This entry gives mean nearest-neighbour distance and surface energy for 18 films that contain iron. The values come from PET-OMat-S calculations in UPET.

```
crystal          crystal structure    film  mean nearest-neighbour distance (Å)  surface energy (J/m²)
FeCu4(10-11)                  R-3m   8.8 Å                                 2.48                    1.8
FeNiB2(010)                   Amm2   4.3 Å                                 1.93                    2.8
CsFeMoP2(100)                I-4m2   7.9 Å                                 2.58                    0.9
V2FeRu(110)                 P4/mmm   4.1 Å                                 2.34                    2.3
Ga3Fe(001)                P4_2/mnm   9.7 Å                                 2.42                    1.5
FeCo(010)                     Cmmm  12.0 Å                                 2.43                    2.3
Fe3Co2(010)                   Fmmm   6.0 Å                                 2.42                    2.4
FeCoB2(010)                 Pmc2_1   3.9 Å                                 1.86                    2.8
Fe3Co2Ni(010)                 Cmmm  11.7 Å                                 2.43                    2.4
Al5FeCu4(010)                 C2/m   6.0 Å                                 2.48                    1.4
FeSi(001)                    P2_13   8.9 Å                                 2.30                    2.2
CrFeTe2(010)                  Imm2  17.1 Å                                 2.66                    0.7
FeRh(110)                CsCl type   8.5 Å                                 2.56                    1.9
FeSb2(010)                    Pnnm   9.8 Å                                 2.56                    0.9
Fe2Co3Ge(10-10)              P-3m1  10.3 Å                                 2.39                    2.1
FeNi3(100)                  I4/mmm   7.0 Å                                 2.45                    2.5
MnFe3(11-20)                 P-6m2   7.3 Å                                 2.40                    2.8
MnFeGe2(001)                  P2_1   4.7 Å                                 2.39                    1.0
```

The mean nearest-neighbour distance of CrFeTe2(010) is 2.66 Å, the largest here. The mean nearest-neighbour distance of FeCoB2(010) is 1.86 Å, the smallest here. Mean nearest-neighbour distance and surface energy tend to move in opposite directions. Where the mean nearest-neighbour distance is larger, the surface energy is mostly lower. FeNi3(100) goes against this: its mean nearest-neighbour distance is larger than that of MnFeGe2(001) (2.45 Å against 2.39 Å), yet its surface energy is higher (2.5 J/m² against 1.0 J/m²). Fe3Co2Ni(010) and Fe2Co3Ge(10-10) do not follow the trend either. The mean nearest-neighbour distance of Fe3Co2Ni(010) (2.43 Å) is larger than that of Fe2Co3Ge(10-10) (2.39 Å), but the surface energy of Fe3Co2Ni(010) (2.4 J/m²) is higher than the surface energy of Fe2Co3Ge(10-10) (2.1 J/m²). Similar mean nearest-neighbour distance does not mean similar surface energy here. Ga3Fe(001) and Fe3Co2Ni(010) have 2.42 Å and 2.43 Å, but 1.5 J/m² and 2.4 J/m².